For 11 crystals that contain strontium we calculated the minimum direct gap and volume per atom with r2SCAN in the unnamed code, and the results are gathered in the table below.

| crystal | structure | minimum direct gap (eV) | volume per atom (Å³) |
|---|---|---|---|
| BaSr2Sn3O6 | C2 | 0.394 | 17.70 |
| Sr2Zn3As2O2 | I4/mmm | 1.119 | 17.56 |
| Sr3CdO4 | Pm-3m | 1.204 | 16.13 |
| SrCaCd4P4 | C2/m | 1.252 | 23.24 |
| Sr4AlGa3Si4H4 | P3m1 | 1.256 | 18.83 |
| SrMg2AsP | P4mm | 2.111 | 27.09 |
| SrZr2PbO6 | I-42m | 3.906 | 14.03 |
| Sr3Zr2O7 | I4/mmm | 3.980 | 14.95 |
| SrZrO3 | Imma | 4.270 | 13.92 |
| SrCaHf2O6 | Amm2 | 4.791 | 13.91 |
| SrF2 | P-62m | 7.699 | 14.54 |

The volume per atom and the minimum direct gap broadly move in opposite directions here, with a larger volume per atom typically paired with a smaller minimum direct gap. SrMg2AsP and Sr2Zn3As2O2 break the pattern: SrMg2AsP has the larger volume per atom of the two (27.09 Å³ versus 17.56 Å³), and still its minimum direct gap (2.111 eV) is larger than that of Sr2Zn3As2O2 (1.119 eV). If we separate out the 7 crystals that contain oxygen, their mean volume per atom is 15.46 Å³, against 20.92 Å³ for the remainder of the table. The largest volume per atom in the table belongs to SrMg2AsP (27.09 Å³), and the smallest to SrCaHf2O6 (13.91 Å³).